## Computed ionisation energy, electron affinity and minimum direct gap of films that contain aluminium

Listed are 20 films that contain aluminium with their ionisation energy, electron affinity and minimum direct gap, as calculated in VASP with r2SCAN.

```
crystal             crystal structure    film  ionisation energy (eV)  electron affinity (eV)  minimum direct gap (eV)
Al2Ga3Sb5(100)                   Imm2   6.5 Å                   4.940                     4.7                      0.5
AlIn4Sb5(010)                      Cm   6.9 Å                   4.881                     4.5                      0.7
Al2GaInN4(100)                    I-4   9.0 Å                   5.053                     4.3                      0.8
AlGa2Sb3(100)                    Imm2   8.7 Å                   4.864                     3.9                      1.0
Al2BAs3(010)                     Imm2  11.4 Å                   4.827                     4.0                      1.2
Al2GaSb2As(100)                  Imm2  10.7 Å                   5.149                     4.2                      1.3
Al5SbAs2P2(010)                  Imm2   8.1 Å                   5.103                     4.2                      1.3
Al2GaInSbAs3(010)                  Cm  10.4 Å                   5.248                     4.2                      1.4
Al4As3P(010)                       Cm   6.0 Å                   5.792                     4.4                      1.5
Al2InSb3(010)                    Imm2  13.5 Å                   4.945                     4.1                      1.5
InAlN2(010)                    Pna2_1  10.0 Å                   5.657                     4.0                      1.6
Al3GaIn2As3P3(010)                 Cm  12.1 Å                   5.492                     4.0                      1.8
Al2GaAs3(010)                    Imm2  18.3 Å                   5.415                     4.1                      1.9
AlInO3(11-20)                     R3m  11.4 Å                   6.636                     4.5                      2.2
Al2GaAsP2(010)                   Imm2   3.9 Å                   5.881                     3.5                      2.4
AlGa2N3(100)                     Imm2   6.3 Å                   5.931                     3.6                      2.4
ZnAlAsSe(11-20)                   R3m   8.0 Å                   5.857                     3.6                      2.5
AlCdAsSe(11-20)                   R3m   4.1 Å                   5.982                     3.4                      2.7
Al2AsN(010)                        Cm   3.6 Å                   5.784                     3.1                      2.8
Al2GaB3N6(10-10)                 P31m  12.8 Å                   5.133                     2.2                      3.0
```

The highest ionisation energy was found for AlInO3(11-20), at 6.636 eV. The lowest ionisation energy was that of Al2BAs3(010), at 4.827 eV. On the whole, a larger minimum direct gap went with a higher ionisation energy in this table. Al2GaB3N6(10-10) and Al4As3P(010) did not fit the tendency. Al2GaB3N6(10-10) had the larger minimum direct gap, 3.0 eV against 1.5 eV, and still the lower ionisation energy, 5.133 eV against 5.792 eV.